### Calculated shear modulus, mean nearest-neighbour distance, bulk modulus and maximum zone-centre phonon frequency without LO shift of crystals of space group Pmm2

For each of 19 crystals of space group Pmm2, the table shows the shear modulus, mean nearest-neighbour distance, bulk modulus and maximum zone-centre phonon frequency without LO shift. These are calculated values (SevenNet-l3i5, SevenNet).

```json
[
  {"crystal": "NaYZr2O6", "shear modulus (GPa)": 15, "mean nearest-neighbour distance (Å)": 2.086, "bulk modulus (GPa)": 84, "max. phonon at Γ, no LO shift (cm⁻¹)": 734.55},
  {"crystal": "Mg3Cd3Cu2O8", "shear modulus (GPa)": 42, "mean nearest-neighbour distance (Å)": 2.087, "bulk modulus (GPa)": 130, "max. phonon at Γ, no LO shift (cm⁻¹)": 500.30},
  {"crystal": "KLaHf2O6", "shear modulus (GPa)": 76, "mean nearest-neighbour distance (Å)": 2.187, "bulk modulus (GPa)": 146, "max. phonon at Γ, no LO shift (cm⁻¹)": 739.72},
  {"crystal": "Sr2ZrHfO6", "shear modulus (GPa)": 65, "mean nearest-neighbour distance (Å)": 2.191, "bulk modulus (GPa)": 144, "max. phonon at Γ, no LO shift (cm⁻¹)": 745.53},
  {"crystal": "BeCdSeS", "shear modulus (GPa)": 24, "mean nearest-neighbour distance (Å)": 2.305, "bulk modulus (GPa)": 63, "max. phonon at Γ, no LO shift (cm⁻¹)": 518.41},
  {"crystal": "FeCoNi", "shear modulus (GPa)": 74, "mean nearest-neighbour distance (Å)": 2.434, "bulk modulus (GPa)": 153, "max. phonon at Γ, no LO shift (cm⁻¹)": 264.77},
  {"crystal": "Fe4Co3Ni", "shear modulus (GPa)": 66, "mean nearest-neighbour distance (Å)": 2.437, "bulk modulus (GPa)": 114, "max. phonon at Γ, no LO shift (cm⁻¹)": 313.02},
  {"crystal": "Ti2NbCo8W", "shear modulus (GPa)": 70, "mean nearest-neighbour distance (Å)": 2.467, "bulk modulus (GPa)": 206, "max. phonon at Γ, no LO shift (cm⁻¹)": 345.66},
  {"crystal": "MnCoNiPt", "shear modulus (GPa)": 85, "mean nearest-neighbour distance (Å)": 2.498, "bulk modulus (GPa)": 192, "max. phonon at Γ, no LO shift (cm⁻¹)": 273.11},
  {"crystal": "MnCoNi3Pd3", "shear modulus (GPa)": 69, "mean nearest-neighbour distance (Å)": 2.562, "bulk modulus (GPa)": 158, "max. phonon at Γ, no LO shift (cm⁻¹)": 248.56},
  {"crystal": "GaCu6Pb", "shear modulus (GPa)": 23, "mean nearest-neighbour distance (Å)": 2.565, "bulk modulus (GPa)": 96, "max. phonon at Γ, no LO shift (cm⁻¹)": 228.31},
  {"crystal": "Ti2WMoSi4", "shear modulus (GPa)": 59, "mean nearest-neighbour distance (Å)": 2.569, "bulk modulus (GPa)": 168, "max. phonon at Γ, no LO shift (cm⁻¹)": 399.58},
  {"crystal": "Ti2TaWSi4", "shear modulus (GPa)": 63, "mean nearest-neighbour distance (Å)": 2.608, "bulk modulus (GPa)": 151, "max. phonon at Γ, no LO shift (cm⁻¹)": 410.78},
  {"crystal": "Cu3Pd3Sn2", "shear modulus (GPa)": 24, "mean nearest-neighbour distance (Å)": 2.697, "bulk modulus (GPa)": 126, "max. phonon at Γ, no LO shift (cm⁻¹)": 193.87},
  {"crystal": "AgIrW2", "shear modulus (GPa)": 63, "mean nearest-neighbour distance (Å)": 2.764, "bulk modulus (GPa)": 278, "max. phonon at Γ, no LO shift (cm⁻¹)": 227.22},
  {"crystal": "Pt4PbBi2Sb", "shear modulus (GPa)": 26, "mean nearest-neighbour distance (Å)": 2.812, "bulk modulus (GPa)": 100, "max. phonon at Γ, no LO shift (cm⁻¹)": 163.49},
  {"crystal": "InCuAg2", "shear modulus (GPa)": 14, "mean nearest-neighbour distance (Å)": 2.854, "bulk modulus (GPa)": 94, "max. phonon at Γ, no LO shift (cm⁻¹)": 159.71},
  {"crystal": "GaAg6Sb", "shear modulus (GPa)": 10, "mean nearest-neighbour distance (Å)": 2.923, "bulk modulus (GPa)": 80, "max. phonon at Γ, no LO shift (cm⁻¹)": 134.79},
  {"crystal": "LuYZrTa", "shear modulus (GPa)": 23, "mean nearest-neighbour distance (Å)": 3.102, "bulk modulus (GPa)": 82, "max. phonon at Γ, no LO shift (cm⁻¹)": 140.74}
]
```

Where the maximum zone-centre phonon frequency without LO shift is higher, the mean nearest-neighbour distance is usually smaller. The tendency does not hold for Ti2TaWSi4 and FeCoNi. With 410.78 cm⁻¹, Ti2TaWSi4 has a higher maximum zone-centre phonon frequency without LO shift than FeCoNi (264.77 cm⁻¹), while its mean nearest-neighbour distance, 2.608 Å, is larger than that of FeCoNi (2.434 Å). Ti2WMoSi4 and MnCoNiPt break the pattern too. With 399.58 cm⁻¹, Ti2WMoSi4 has the higher maximum zone-centre phonon frequency without LO shift of the two, while MnCoNiPt has 273.11 cm⁻¹. Even so, Ti2WMoSi4 has the larger mean nearest-neighbour distance: 2.569 Å, compared with 2.498 Å for MnCoNiPt. Of all entries, LuYZrTa has the largest mean nearest-neighbour distance (3.102 Å) and NaYZr2O6 the smallest mean nearest-neighbour distance (2.086 Å).